Calculations with vdW-DF-cx in VASP provide the Fermi velocity and volume per atom of the 13 crystals that contain tin compiled below.

```
crystal    structure  mean Fermi velocity (×10⁵ m/s)  volume per atom (Å³)
SnSb     zinc blende                             4.6                  39.3
SnSb          P6/mmm                            13.5                  27.7
SiSn            R-3m                             4.5                  27.0
SiSn       rock salt                            12.7                  22.1
AgAu2Sn        P-6m2                             8.2                  21.3
Pd2SnBi        P-6m2                             7.7                  21.0
SiSn       CsCl type                            14.5                  20.8
AgPd2Sn        P-6m2                             6.7                  19.1
CuSn            R-3m                            12.2                  18.4
Cu2AgSn        P-6m2                             8.9                  17.5
InNi2Sn      Heusler                             8.1                  15.3
ZnSnN2         P-6m2                             2.9                  14.7
Cu3Sn         I4/mmm                             9.8                  14.0
```

The Fermi velocity shows no systematic dependence on the volume per atom among these crystals. For Pd2SnBi and SiSn (CsCl type), the volume per atom is almost the same (21.0 Å³ versus 20.8 Å³), whereas the Fermi velocity differs distinctly (7.7 ×10⁵ m/s versus 14.5 ×10⁵ m/s). The lowest Fermi velocity in the table is that of ZnSnN2 (2.9 ×10⁵ m/s), and the highest Fermi velocity is that of SiSn (CsCl type) (14.5 ×10⁵ m/s).